### Crystals of space group P-6m2 that contain phosphorus: density of states near the Fermi level and Fermi velocity

The table lists the density of states near the Fermi level and Fermi velocity of 13 crystals of space group P-6m2 that contain phosphorus, calculated with PBE in GPAW. Mean atomic masses were computed from the formula of each crystal and are not results of the calculations.

| crystal | DOS within 0.2 eV of the Fermi level (states/eV per atom) | mean atomic mass (u) | mean Fermi velocity (×10⁵ m/s) |
|---|---|---|---|
| CaPbP | 0.40 | 92.8 | 6.18 |
| SrInP | 0.41 | 77.8 | 5.38 |
| LaPbP | 0.53 | 125.7 | 5.27 |
| Cr2BiP | 0.54 | 86.0 | 3.56 |
| Cr2SiP | 0.55 | 40.8 | 2.70 |
| SrCdP | 0.59 | 77.0 | 4.69 |
| Fe2GeP | 0.61 | 53.8 | 3.67 |
| Cr2AsP | 0.64 | 52.5 | 3.33 |
| Cr2GeP | 0.66 | 51.9 | 2.35 |
| Cr2SbP | 0.75 | 64.2 | 2.65 |
| Co2PI | 0.81 | 68.9 | 2.90 |
| Fe2PI | 0.90 | 67.4 | 2.30 |
| Fe2AsP | 1.02 | 54.4 | 2.71 |

- CaPbP has the highest Fermi velocity of all entries, 6.18 ×10⁵ m/s, while Fe2PI has the lowest Fermi velocity, 2.30 ×10⁵ m/s.
- The density of states near the Fermi level tends to decrease as the Fermi velocity increases: crystals whose Fermi velocity is higher mostly have a lower density of states near the Fermi level.
- An exception is Cr2AsP: its Fermi velocity is higher than that of Cr2SiP (3.33 ×10⁵ m/s against 2.70 ×10⁵ m/s), yet its density of states near the Fermi level is higher (0.64 states/eV per atom against 0.55 states/eV per atom).
- A further exception is Fe2AsP: its Fermi velocity of 2.71 ×10⁵ m/s is higher than that of Cr2GeP (2.35 ×10⁵ m/s), yet its density of states near the Fermi level of 1.02 states/eV per atom is higher than that of Cr2GeP (0.66 states/eV per atom).
- With Fermi velocity values of 2.70 ×10⁵ m/s and 2.71 ×10⁵ m/s, Cr2SiP and Fe2AsP are nearly identical in this respect, yet their density of states near the Fermi level values, 0.55 states/eV per atom and 1.02 states/eV per atom, differ clearly.
- Descending the group in the series Cr2AsP 3.33 ×10⁵ m/s, Cr2SbP 2.65 ×10⁵ m/s, Cr2BiP 3.56 ×10⁵ m/s does not change the Fermi velocity in a consistent direction.